Listed below are the density of states near the Fermi level, volume per atom and band gap of 9 crystals that contain yttrium, as calculated with r2SCAN in VASP.

\begin{tabular}{lrrr}
\hline
crystal & DOS within 0.2 eV of the Fermi level (states/eV per atom) & volume per atom (Å³) & band gap (eV) \\
\hline
LaYSb2 (P4/mmm) & 0.09 & 32.71 & 0.00 \\
YZr (WC type) & 1.30 & 27.54 & 0.00 \\
YSb (CsCl type) & 0.58 & 27.50 & 0.00 \\
YCd (CsCl type) & 0.84 & 26.11 & 0.00 \\
YInP2 (P4/mmm) & 0.33 & 22.28 & 0.00 \\
YAg2 (P6/mmm) & 0.65 & 21.88 & 0.00 \\
YGe2 (P6/mmm) & 0.45 & 21.49 & 0.00 \\
YIr2Si2 (P4/nmm) & 0.47 & 16.62 & 0.00 \\
BaYCu2O5 (P4/mmm) & 0.44 & 12.34 & 0.00 \\
\hline
\end{tabular}

No clear relation between density of states near the Fermi level and volume per atom is apparent in this table. Values of the volume per atom range from 12.34 Å³ for BaYCu2O5 to 32.71 Å³ for LaYSb2.